Crystals that contain titanium: calculated density and mean nearest-neighbour distance

I ran SevenNet-l3i5 calculations in SevenNet for 18 crystals that contain titanium, and the table gives the density and mean nearest-neighbour distance that came out of them. I did not calculate the mean atomic mass. It comes directly from the chemical formula. Keep in mind that some of these crystals exist only on paper, and that these calculations do not show whether all of them can be made.

```
crystal     structure  density (g/cm³)  mean atomic mass (u)  mean nearest-neighbour distance (Å)
Ti6GaSn         P-6m2            5.731                 59.45                                2.867
TiAl3Pt          P3m1            6.317                 64.78                                2.591
TiAlCoIr         Pmmm           10.023                 81.50                                2.582
TiNbAl4Ni2       Pmm2            5.281                 45.76                                2.546
TiIrRu2Si4         Pm            8.452                 69.32                                2.480
TiNbPb2O6      P4/mmm            8.165                 65.12                                2.163
TiNb2N3          C2/m            7.227                 45.95                                2.157
TiSn3O6        P4/mmm            6.339                 50.00                                2.144
Ba3ZrTi2O9       Amm2            5.856                 49.53                                2.139
TiTaV2C4         P2/m            7.956                 47.34                                2.123
TiTaSiC3         Imm2            7.934                 48.82                                2.112
La2TiGaO6         R-3            6.619                 49.14                                2.087
HfTiCd2O6          R3            7.362                 54.72                                2.038
TiTa2RuO8        P2/m            7.681                 53.24                                1.986
Sc3TiAl2O9     P4/mmm            4.053                 25.38                                1.975
HfTi3O8          Imm2            5.562                 37.51                                1.975
Mg2TiGeO6        C2/m            4.520                 26.51                                1.962
Ti3SiO8            C2            1.843                 24.97                                1.741
```

On the whole, the mean atomic mass is higher where the density is higher, though not in every case. TiTaV2C4 and Ti6GaSn go against this: with 7.956 g/cm³ against 5.731 g/cm³, TiTaV2C4 has the higher density, while its mean atomic mass (47.34 u) is lower than that of Ti6GaSn (59.45 u). Although the atoms of Ti6GaSn are heavier than those of TiTaV2C4, Ti6GaSn is less dense. This follows from its larger volume per atom: 17.2 Å³, compared with 9.9 Å³.